## A table of density and mean nearest-neighbour distance for crystals that contain germanium

Calculations with r2SCAN in GPAW 26.7.0 supply the density and mean nearest-neighbour distance of 15 crystals that contain germanium, which the following table sets side by side. One column, the mean atomic mass, stands apart: the formula determines it, not the calculations.

```
crystal,density (g/cm³),mean atomic mass (u),mean nearest-neighbour distance (Å)
RbGeI3 (cubic perovskite),4.3,108,3.21
Ge8Se5S3 (C2/m),5.3,67,2.74
TaGe (NiAs type),12.6,127,2.71
LaPd2Ge2 (I4/mmm),8.5,99,2.69
TiWSi2Ge2 (C2),8.2,72,2.53
Si3Ge3Sn2 (Cm),4.6,67,2.47
TaSi3Ge4 (P-43m),5.1,69,2.44
TaCo6Ge6 (P6/mmm),9.8,75,2.43
SiGe3 (Cm),4.4,61,2.41
SiGe3 (Cmcm),4.6,61,2.41
Si5Ge11 (Pm),4.4,59,2.41
CoNi3Si3Ge (Pm),6.7,49,2.27
Si2Ge3SnC6 (Cm),5.3,39,1.93
GeSiC2 (P3m1),4.4,31,1.88
SiGeSnO6 (P1),4.1,35,1.70
```

Where the mean nearest-neighbour distance is larger, the mean atomic mass tends to be higher too. With a mean nearest-neighbour distance of 2.74 Å, Ge8Se5S3 outranks TaCo6Ge6 at 2.43 Å. Its mean atomic mass, however, comes out lower: 67 u for Ge8Se5S3 against 75 u for TaCo6Ge6. The mean nearest-neighbour distance barely separates Ge8Se5S3 (2.74 Å) from TaGe (2.71 Å). The mean atomic mass does, with 67 u against 127 u. The mean nearest-neighbour distance ranges from 1.70 Å for SiGeSnO6 up to 3.21 Å for RbGeI3.

Some of these crystals exist only on paper, and calculations of this kind do not reveal which of them can be made.